The data set covers 13 crystals that contain aluminium. Their minimum direct gaps are computed values, from r2SCAN calculations run in VASP. All structures were relaxed with PBE in an earlier step, and were not relaxed again for these calculations. Please note that the mean atomic mass is fixed by the formula alone and is not one of the calculated quantities.

```
crystal,structure,minimum direct gap (eV),mean atomic mass (u)
Al2O3,R-3c,6.76,20.39
YAlSi2O7,C2,5.49,25.82
YTaNbAlO8,P2,3.91,43.14
LuScAl2O6,I-42m,3.56,36.99
Li2Al3CuO6,C2/m,3.13,21.20
Al5Ga2InN8,P-42m,2.87,31.33
YAl2N3,P-3m1,1.94,30.82
YSc2Al2N5,Cm,1.87,30.28
Al2AsP,Pm,1.75,39.96
BaAlGaTe4,I222,1.43,106.35
Al2Ga3As3P2,R3m,1.38,54.98
YAl2In3N6,Cm,1.29,47.61
TaMnAlCo,F-43m,0.52,80.45
```

In most cases, the entries with a larger minimum direct gap are those with a lower mean atomic mass. The trend does not hold for YTaNbAlO8 and YSc2Al2N5. Although YTaNbAlO8 has the larger minimum direct gap of the two (3.91 eV versus 1.87 eV), its mean atomic mass of 43.14 u is higher than that of YSc2Al2N5 (30.28 u). Taking only the 5 crystals that contain oxygen, the mean minimum direct gap comes to 4.57 eV. The other crystals give a mean of 1.63 eV.